For 10 point defects in crystals that contain titanium, the table gives the outward shift of the neighbours and maximum shift of a host atom. The values come from calculations with MACE-MPA-0, carried out in MACE 0.3.16.

<table>
<tr><th>crystal</th><th>crystal structure</th><th>defect</th><th>mean outward shift of neighbours (Å)</th><th>max. shift of a host atom (Å)</th></tr>
<tr><td>TiFe2Sn</td><td>Heusler</td><td>Fe-on-Sn antisite, cell of 32 atoms</td><td>-0.1</td><td>0.09</td></tr>
<tr><td>Ti2WSi6</td><td>C222</td><td>Ti-on-W antisite, cell of 36 atoms</td><td>0.0</td><td>0.02</td></tr>
<tr><td>TiAl6W</td><td>C2/m</td><td>Ti-on-Al antisite (next to 8 Al, 2 Ti and 2 W), cell of 24 atoms</td><td>0.0</td><td>0.11</td></tr>
<tr><td>Zr2Ti3</td><td>Cm</td><td>Zr-on-Ti antisite (site 4 of 6), cell of 30 atoms</td><td>0.0</td><td>0.06</td></tr>
<tr><td>ZrHfTi4N6</td><td>C2/m</td><td>Ti vacancy (site 1 of 2), cell of 23 atoms</td><td>0.1</td><td>0.09</td></tr>
<tr><td>Ti2CN</td><td>Amm2</td><td>N vacancy (site 2 of 3), cell of 23 atoms</td><td>0.1</td><td>0.09</td></tr>
<tr><td>SrTiCuH6</td><td>F-43m</td><td>Cu vacancy, cell of 35 atoms</td><td>0.1</td><td>0.12</td></tr>
<tr><td>ZrTiNbN3</td><td>Imm2</td><td>Ti vacancy, cell of 29 atoms</td><td>0.1</td><td>0.15</td></tr>
<tr><td>SrCaTi2O6</td><td>I-42m</td><td>Ti vacancy, cell of 39 atoms</td><td>0.2</td><td>0.32</td></tr>
<tr><td>HfTi2VO8</td><td>Cmmm</td><td>O vacancy (next to 1 Hf, 1 Ti and 1 V), cell of 23 atoms</td><td>0.2</td><td>0.35</td></tr>
</table>

Among these crystals, the O vacancy in HfTi2VO8 reaches the largest maximum shift of a host atom. The crystal with the smallest maximum shift of a host atom is the Ti-on-W antisite in Ti2WSi6. Where the maximum shift of a host atom is larger, the outward shift of the neighbours is usually larger too. Compare the Fe-on-Sn antisite in TiFe2Sn with the Ti-on-W antisite in Ti2WSi6. The maximum shift of a host atom is 0.09 Å for the Fe-on-Sn antisite in TiFe2Sn and 0.02 Å for the Ti-on-W antisite in Ti2WSi6. The outward shift of the neighbours, however, is -0.1 Å for the Fe-on-Sn antisite in TiFe2Sn and 0.0 Å for the Ti-on-W antisite in Ti2WSi6, so it is smaller for the Fe-on-Sn antisite in TiFe2Sn.